Table: work function and surface energy of films with (10-11) faces

This table holds the calculated work function and surface energy of 8 films with (10-11) faces. The calculations were done in VASP 6.6.1 at the r2SCAN level.

```json
[
  {"crystal": "B(10-11)", "crystal structure": "R-3m", "film": "12.0 Å", "work function (eV)": 4.7, "surface energy (J/m²)": 2.5},
  {"crystal": "HfB2(10-11)", "crystal structure": "P6/mmm", "film": "6.4 Å", "work function (eV)": 4.1, "surface energy (J/m²)": 3.1},
  {"crystal": "Ti(10-11)", "crystal structure": "hcp", "film": "19.8 Å", "work function (eV)": 3.9, "surface energy (J/m²)": 2.1},
  {"crystal": "ThCd2(10-11)", "crystal structure": "P6/mmm", "film": "10.6 Å", "work function (eV)": 3.7, "surface energy (J/m²)": 1.0},
  {"crystal": "MgB2(10-11)", "crystal structure": "P6/mmm", "film": "12.7 Å", "work function (eV)": 3.5, "surface energy (J/m²)": 1.9},
  {"crystal": "ThCu2(10-11)", "crystal structure": "P6/mmm", "film": "10.1 Å", "work function (eV)": 3.1, "surface energy (J/m²)": 1.3},
  {"crystal": "BaSi2(10-11)", "crystal structure": "CdI2 type", "film": "11.6 Å", "work function (eV)": 3.0, "surface energy (J/m²)": 0.5},
  {"crystal": "Zr3O2(10-11)", "crystal structure": "R-3c", "film": "11.5 Å", "work function (eV)": 2.9, "surface energy (J/m²)": 1.8}
]
```

Crystals with a higher surface energy mostly have a larger work function as well. An exception: Zr3O2(10-11) has a surface energy of 1.8 J/m² and ThCd2(10-11) one of 1.0 J/m², so the surface energy of Zr3O2(10-11) is higher. Even so, the work function of Zr3O2(10-11) (2.9 eV) is smaller than that of ThCd2(10-11) (3.7 eV). Averaged over the 3 crystals that contain boron, the work function is 4.1 eV. For the remaining crystals the mean is 3.3 eV.